I used SIESTA 5.4.2 with vdW-DF2 to calculate the band gap and ionisation energy of 6 films that contain gallium, and the table lists the results. The crystal structures were relaxed beforehand with a different method, r2SCAN.

```
crystal,crystal structure,film,band gap (eV),ionisation energy (eV)
Al4GaSb5(100),Imm2,8.7 Å,0.9,4.84
GaIn2SbAs2(100),Imm2,8.6 Å,0.8,4.95
AlGa2As2P(010),Imm2,7.9 Å,1.3,5.30
GaCuSe2(110),I-42d,7.9 Å,1.2,5.31
LiGaSe2(110),I-42d,4.2 Å,2.6,6.11
ScAl2GaO6(10-10),P-3m1,8.2 Å,2.4,6.47
```

A higher ionisation energy usually goes together with a larger band gap in this table. GaIn2SbAs2(100) does not fit this tendency: its ionisation energy is higher than that of Al4GaSb5(100) (4.95 eV against 4.84 eV), yet its band gap is smaller (0.8 eV against 0.9 eV). The band gap ranges from 0.8 eV for GaIn2SbAs2(100) to 2.6 eV for LiGaSe2(110).